# Calculated band gap and effective electron mass of crystals of space group Cm

Below are 6 crystals of space group Cm with their band gap and effective electron mass. The values come from PBE calculations in GPAW 26.7.0. The crystal structures had previously been relaxed with PBEsol. The mean atomic mass is not a calculated result. It follows from the formula.

| crystal | mean atomic mass (u) | band gap (eV) | electron mass (mₑ) |
|---|---|---|---|
| AlGaInSb3 | 96.1 | 0.35 | 0.03 |
| Al6Sb3As2P | 59.0 | 0.46 | 0.12 |
| ZnCd6S7 | 68.9 | 1.24 | 0.13 |
| Si3GeC4 | 25.6 | 2.29 | 0.36 |
| KYCd2Cl8 | 53.0 | 3.15 | 0.54 |
| Na3LiC2O6 | 16.3 | 4.05 | 0.68 |

Without a single exception, the crystals stand in the same order for band gap as for effective electron mass.